The table below lists the calculated band gap and density of 6 crystals of space group P3m1 that contain sulfur, obtained with PBE+D3(BJ) in VASP.

| crystal | band gap (eV) | density (g/cm³) |
|---|---|---|
| Bi5SbS6 | 0.000 | 7.14 |
| Pt5Te4Se5S | 0.000 | 10.02 |
| ZrHf2Se3S3 | 0.160 | 6.29 |
| PtSn2Se2S4 | 0.165 | 6.10 |
| Cd2SeS | 0.750 | 5.19 |
| Mg8Se3S5 | 2.732 | 2.61 |

Next, set density against band gap. On the whole, the crystals with a higher density are those with a smaller band gap.

With PBE+D3(BJ), calculated band gaps usually come out smaller than the measured values.